### Calculated net spin moment per atom, formation energy and lattice parameter a of crystals of space group Im-3m that contain germanium

For 14 crystals of space group Im-3m that contain germanium we calculated the net spin moment per atom, formation energy and lattice parameter a with PBE in VASP. The values are set out in the following table.

\begin{tabular}{lrrr}
\hline
crystal & net moment per atom (μB) & formation energy (eV/atom) & a (Å) \\
\hline
Cr4Ir7Ge6 & 0.801 & -0.15 & 8.047 \\
V4Co7Ge6 & 0.307 & -0.21 & 7.573 \\
Lu4Mn7Ge6 & 0.604 & -0.38 & 8.266 \\
Ti4Fe6CoGe6 & 0.297 & -0.41 & 7.688 \\
Lu3Co6Ge2 & 0.337 & -0.42 & 8.715 \\
Lu4Fe6OsGe6 & 0.459 & -0.43 & 8.099 \\
Sc4Fe7Ge6 & 0.406 & -0.45 & 7.932 \\
Hf4Fe6CoGe6 & 0.287 & -0.47 & 7.866 \\
Ti4Co7Ge6 & 0.000 & -0.51 & 7.658 \\
Y4Co7Ge6 & 0.000 & -0.55 & 8.127 \\
Sc4MnRu6Ge6 & 0.158 & -0.56 & 8.164 \\
Hf4Co7Ge6 & 0.000 & -0.59 & 7.839 \\
Zr4Co7Ge6 & 0.000 & -0.61 & 7.883 \\
Lu4Co6RuGe6 & 0.000 & -0.62 & 8.040 \\
\hline
\end{tabular}

Splitting the table, the 9 crystals that contain cobalt give a mean net spin moment per atom of 0.136 μB and the others 0.486 μB. There is a general tendency for the net spin moment per atom to be larger where the formation energy is higher. This does not hold for every pair. V4Co7Ge6 has the higher formation energy (-0.21 eV/atom against -0.43 eV/atom for Lu4Fe6OsGe6), yet its net spin moment per atom is smaller: 0.307 μB against 0.459 μB.